Calculations with MACE-MPA-0 in MACE give the mean nearest-neighbour distance and surface energy of the 18 films with (001) faces collected in the table.

```json
[
  {"crystal": "PbTe(001)", "crystal structure": "rock salt", "film": "16.4 Å", "mean nearest-neighbour distance (Å)": 3.168, "surface energy (J/m²)": 0.16},
  {"crystal": "InP(001)", "crystal structure": "rock salt", "film": "13.8 Å", "mean nearest-neighbour distance (Å)": 2.721, "surface energy (J/m²)": 0.26},
  {"crystal": "RbFeS2(001)", "crystal structure": "C2/c", "film": "4.8 Å", "mean nearest-neighbour distance (Å)": 2.444, "surface energy (J/m²)": 0.52},
  {"crystal": "MgAl(001)", "crystal structure": "P2/m", "film": "15.1 Å", "mean nearest-neighbour distance (Å)": 2.892, "surface energy (J/m²)": 0.58},
  {"crystal": "LaNbO4(001)", "crystal structure": "I4_1/a", "film": "5.8 Å", "mean nearest-neighbour distance (Å)": 1.971, "surface energy (J/m²)": 0.65},
  {"crystal": "TiO2(001)", "crystal structure": "Pbcn", "film": "9.8 Å", "mean nearest-neighbour distance (Å)": 1.838, "surface energy (J/m²)": 0.77},
  {"crystal": "CuPSe(001)", "crystal structure": "Pnma", "film": "8.0 Å", "mean nearest-neighbour distance (Å)": 2.212, "surface energy (J/m²)": 0.78},
  {"crystal": "ZrGeO4(001)", "crystal structure": "I4_1/a", "film": "7.9 Å", "mean nearest-neighbour distance (Å)": 1.856, "surface energy (J/m²)": 0.89},
  {"crystal": "Al(001)", "crystal structure": "fcc", "film": "4.0 Å", "mean nearest-neighbour distance (Å)": 2.852, "surface energy (J/m²)": 0.92},
  {"crystal": "HfO2(001)", "crystal structure": "I4_1/amd", "film": "10.6 Å", "mean nearest-neighbour distance (Å)": 2.072, "surface energy (J/m²)": 1.24},
  {"crystal": "GaInO3(001)", "crystal structure": "C2/m", "film": "11.9 Å", "mean nearest-neighbour distance (Å)": 1.917, "surface energy (J/m²)": 1.25},
  {"crystal": "TiPt(001)", "crystal structure": "Pmma", "film": "4.8 Å", "mean nearest-neighbour distance (Å)": 2.674, "surface energy (J/m²)": 1.55},
  {"crystal": "Pt(001)", "crystal structure": "fcc", "film": "17.9 Å", "mean nearest-neighbour distance (Å)": 2.793, "surface energy (J/m²)": 2.04},
  {"crystal": "ZrHfO4(001)", "crystal structure": "P2_1", "film": "10.4 Å", "mean nearest-neighbour distance (Å)": 2.058, "surface energy (J/m²)": 2.05},
  {"crystal": "Ni2Cu3(001)", "crystal structure": "C2/m", "film": "12.1 Å", "mean nearest-neighbour distance (Å)": 2.453, "surface energy (J/m²)": 2.20},
  {"crystal": "VNi2(001)", "crystal structure": "Immm", "film": "11.3 Å", "mean nearest-neighbour distance (Å)": 2.505, "surface energy (J/m²)": 2.64},
  {"crystal": "Ti3CN2(001)", "crystal structure": "Immm", "film": "18.0 Å", "mean nearest-neighbour distance (Å)": 2.095, "surface energy (J/m²)": 2.74},
  {"crystal": "W(001)", "crystal structure": "bcc", "film": "20.7 Å", "mean nearest-neighbour distance (Å)": 2.731, "surface energy (J/m²)": 4.06}
]
```

Ordering the crystals by mean nearest-neighbour distance does not bring any evident order to their surface energy.